Calculated elastic constant C13, shear modulus and elastic constant C11 of crystals of space group I4_1md

Below are elastic constant C13, shear modulus and elastic constant C11 of 11 crystals of space group I4_1md, all computed with SevenNet-l3i5 in SevenNet.

| crystal | C13 (GPa) | shear modulus (GPa) | C11 (GPa) |
|---|---|---|---|
| NbN | 133.98 | 141 | 552.73 |
| HfGeO4 | 147.16 | 96 | 383.76 |
| LaIrGe | 93.10 | 19 | 126.47 |
| TiSiO4 | 182.04 | 120 | 419.03 |
| AlIrO4 | 169.19 | 105 | 455.87 |
| CrFeB2 | 189.49 | 117 | 364.89 |
| GaIrO4 | 161.96 | 81 | 369.06 |
| TaAs | 146.43 | 72 | 286.38 |
| HfNbO4 | 166.19 | 69 | 397.98 |
| NbAs | 138.63 | 71 | 269.93 |
| TiMoN | 143.09 | 89 | 437.73 |

A higher elastic constant C11 tends to go with a higher shear modulus. HfNbO4 and CrFeB2 break the pattern. The elastic constant C11 of HfNbO4 is higher (397.98 GPa against 364.89 GPa), but its shear modulus is lower (69 GPa against 117 GPa). AlIrO4 and TiSiO4 are another exception. AlIrO4 has the higher elastic constant C11 (455.87 GPa against 419.03 GPa), yet its shear modulus is lower than that of TiSiO4 (105 GPa against 120 GPa). Shear modulus ranges from 19 GPa for LaIrGe to 141 GPa for NbN.